Below you will find net spin moments per atom of 6 crystals of space group Pmmm. The numbers come from MS2 calculations run in GPAW. All structures used here come from an earlier relaxation with PBEsol. Unlike the other columns, mean atomic mass follows from the chemical formula alone. Keep in mind that these calculations cannot show whether all of these crystals can be made. Some of them exist only on paper.

```
crystal,net moment per atom (μB),mean atomic mass (u)
Ti2CoCu2Pt2Ru,0.087,96.62
FeCoPdPt,1.450,104.07
FeCoNiPt,1.475,92.14
CoCu2Pt,0.577,95.28
TiCoCu2,0.187,58.47
CoNiCu2,0.615,61.18
```

We could not find any clear link between mean atomic mass and net spin moment per atom in these results. FeCoNiPt comes out on top for net spin moment per atom with 1.475 μB, while Ti2CoCu2Pt2Ru sits at the bottom with 0.087 μB.